Surface energy and mean nearest-neighbour distance of films with (010) faces

This table covers 11 films with (010) faces. For each crystal it gives the surface energy and mean nearest-neighbour distance. The values come from calculations with SevenNet-0, run in SevenNet.

```
crystal          crystal structure    film  surface energy (J/m²)  mean nearest-neighbour distance (Å)
Mg2SeS(010)                   Pmmn  16.0 Å                  0.268                               2.6218
Ti2Al3Cu(010)                   Cm   7.7 Å                  1.562                               2.5860
Na2MnCl4(010)                 Pbam  12.0 Å                  0.243                               2.5856
Al6CoNiRu4(010)               Cmmm  18.5 Å                  2.092                               2.4971
NiCu2Pt(010)                  C2/m   4.0 Å                  1.874                               2.4534
NiPdSiGe(010)               Pmc2_1   5.9 Å                  1.422                               2.3536
CoNiSiGe(010)               Pmc2_1  11.6 Å                  1.661                               2.3099
Ni2SiGe(010)                P2_1/m   6.9 Å                  1.294                               2.2973
ZrHf3O8(010)                  Immm  10.3 Å                  1.090                               2.0298
VFeB2(010)                    Amm2   7.5 Å                  2.952                               1.9504
AlBN2(010)                      Cm   6.8 Å                  1.387                               1.5679
```

VFeB2(010) has the highest surface energy in the table, at 2.952 J/m². Na2MnCl4(010) has the lowest, at 0.243 J/m². Knowing the mean nearest-neighbour distance of a crystal here says little about its surface energy.